This table covers 20 point defects in crystals that contain aluminium. Their maximum gap near the Fermi level, change in volume per atom and distance to the site's neighbours were obtained from calculations with PBEsol in VASP 6.6.1.

```
crystal     crystal structure                                                                defect  max. gap near the Fermi level (eV)  change in volume (%)  mean distance to neighbours (Å)
InAlN2                   P3m1                                                              11.1% Zn                                0.60                 -2.12                            2.006
Sc3AlInN5                  Cm                                            Ga-doped, cell of 30 atoms                                1.42                 -0.89                            2.200
ScAlO3                    R32                                            Si-doped, cell of 40 atoms                                4.18                 -0.53                            1.841
AlGa5P6                  P3m1                                            Zn-doped, cell of 36 atoms                                1.24                 -0.25                            2.343
LaAlO3                   Imma                                                              12.5% Ce                                3.43                 -0.22                            2.666
Al2Ga3InN6              P-4m2                                            Cd-doped, cell of 48 atoms                                1.27                  0.09                            2.190
AlGa3P4                 P-42m   As-doped, +2.4% biaxial strain in the (001) plane, cell of 32 atoms                                1.15                  0.44                            2.447
GaAlAs2                  P3m1                                            Ge-doped, cell of 36 atoms                                0.35                  0.53                            2.513
AlBN2                    P3m1                       5.56% C, −1% biaxial strain in the (0001) plane                                3.57                  0.60                            1.772
Al4GaP5                   R3m                                            Si-doped, cell of 30 atoms                                0.96                  0.79                            2.408
Al8AsP7                    Cm                                                              6.25% Sn                                0.42                  0.82                            2.586
Al3GaSb3As                R3m                                            Hg-doped, cell of 32 atoms                                0.26                  0.85                            2.725
Sc2AlInO6                  R3                                            Zr-doped, cell of 40 atoms                                3.31                  1.14                            2.091
AlGaO3                    R-3                                                               8.33% N                                2.70                  1.17                            1.995
Al2InP3                  P3m1  Pb-doped, −2.4% biaxial strain in the (0001) plane, cell of 24 atoms                                0.32                  1.34                            2.621
AlGaAg2Se4                I-4                                            Hg-doped, cell of 32 atoms                                0.57                  1.38                            2.626
Al2AsP                    R3m    Pb-doped, −1% biaxial strain in the (0001) plane, cell of 28 atoms                                0.90                  1.76                            2.691
Al2O3                     R-3                                                              6.25% Ge                                3.59                  2.40                            2.048
AlGa4AsP4                 R3m                                            Pb-doped, cell of 30 atoms                                0.66                  2.95                            2.661
Al2B3N5                    Cm                                                              11.1% Si                                2.54                  3.02                            1.761
```

On the whole, the maximum gap near the Fermi level falls as the distance to the site's neighbours rises, though the trend admits exceptions. Take LaAlO3 with 12.5% Ce and InAlN2 with 11.1% Zn. The distance to the site's neighbours of LaAlO3 with 12.5% Ce is larger, 2.666 Å against 2.006 Å, but its maximum gap near the Fermi level, 3.43 eV, is larger than that of InAlN2 with 11.1% Zn, 0.60 eV.